Calculated densities of states near the Fermi level of crystals that contain phosphorus

Calculations with PBEsol in GPAW gave the densities of states near the Fermi level listed here for 8 crystals that contain phosphorus. Unlike the other columns, the mean atomic mass follows directly from each formula.

```
crystal             DOS within 0.2 eV of the Fermi level (states/eV per atom)  mean atomic mass (u)
NiMoP2 (P6_3/mmc)                                                       0.282                    54
WSbP (Cmc2_1)                                                           0.261                   112
TaWMoP3 (P3m1)                                                          0.439                    92
LiPt4Bi2P (P4/mmm)                                                      0.544                   155
Hf2TiP2O (I4/mmm)                                                       0.723                    80
LaFe2P2 (I4/mmm)                                                        0.706                    63
Rb3Y2P3 (R-3m)                                                          0.521                    66
Ca2P (R-3m)                                                             0.623                    37
```

The mean atomic mass and the density of states near the Fermi level show no clear relation in this table. The highest density of states near the Fermi level in the table belongs to Hf2TiP2O, at 0.723 states/eV per atom, and the lowest to WSbP, at 0.261 states/eV per atom.